The table lists minimum direct gaps for 11 crystals of space group Imm2, calculated with LDA in GPAW 26.7.0. The calculations use structures relaxed previously with r2SCAN. The mean atomic mass is not a calculated result but follows from the formula.

| crystal | mean atomic mass (u) | minimum direct gap (eV) |
|---|---|---|
| MgZn2Hg2S5 | 71.7 | 0.868 |
| AlGa2Sb2As | 80.8 | 0.375 |
| Sc2GeTe2Se2 | 82.2 | 0.356 |
| BaSrHf2O6 | 67.8 | 3.766 |
| HfSi2SnO8 | 40.1 | 2.901 |
| Si5Sn | 43.2 | 0.500 |
| Si4GeSn | 50.6 | 0.400 |
| Sc2GeTe3Se | 89.2 | 0.257 |
| AlIn2SbP2 | 73.4 | 0.152 |
| AlGa2AsP2 | 50.5 | 1.567 |
| Sc3AlInN5 | 34.7 | 0.957 |

Crystals with a higher mean atomic mass tend to have a smaller minimum direct gap. An exception: BaSrHf2O6 has a higher mean atomic mass than Si5Sn (67.8 u against 43.2 u), yet its minimum direct gap is larger (3.766 eV against 0.500 eV). Compared with Si4GeSn, MgZn2Hg2S5 too combines a higher mean atomic mass (71.7 u against 50.6 u) with a larger minimum direct gap (0.868 eV against 0.400 eV). The 3 crystals that contain germanium have a mean minimum direct gap of 0.338 eV, the others one of 1.386 eV. Of all entries, BaSrHf2O6 reaches the largest minimum direct gap, 3.766 eV, while AlIn2SbP2 has the smallest minimum direct gap, 0.152 eV.